# Results for films with (110) faces that contain silver: work function and maximum atomic spin moment

The table below lists the work function and maximum atomic spin moment of 16 films with (110) faces that contain silver, which I calculated with PBEsol in VASP 6.6.1.

```
crystal,crystal structure,film,work function (eV),max. spin moment of an atom (μB)
GdAg(110),CsCl type,7.7 Å,3.206,6.83
PrScZnAg(110),P4mm,4.7 Å,3.670,2.10
Co2Ag(110),I4/mmm,3.8 Å,4.817,1.87
Co2AgIr(110),Pmmm,4.3 Å,5.083,1.84
Co4AgPd(110),–,"7 Å, Ag at the surface",4.726,1.83
CoAg(110),P4/nmm,5.8 Å,4.635,1.83
AlCoAgRu(110),–,"8 Å, Ru at the surface",4.949,1.61
AlCoAgIr(110),–,"8 Å, Ag at the surface",4.904,1.46
CoAg2Sn(110),F-43m,6.7 Å,4.572,1.12
TiAg2Au(110),P4/mmm,4.8 Å,4.324,1.00
Al2CoAg(110),P4mm,9.0 Å,4.562,0.49
NiAg(110),–,"8 Å, Ag at the surface",4.789,0.47
Ni2AgAu(110),–,"8 Å, Au at the surface",5.253,0.46
Ni2CuAg(110),–,"8 Å, Cu at the surface",4.882,0.44
LiNi2Ag(110),–,"8 Å, Li at the surface",3.422,0.38
Ni4Ag3Au11(110),–,"8 Å, Ni at the surface",4.777,0.37
```

The smallest maximum atomic spin moment belonged to Ni4Ag3Au11(110) (0.37 μB) and the largest maximum atomic spin moment to GdAg(110) (6.83 μB). The maximum atomic spin moment did not follow the work function in any clear way here. I split the table into the 5 crystals that contain nickel and the remainder. The mean maximum atomic spin moment was 0.42 μB for the first group and 2.00 μB for the second.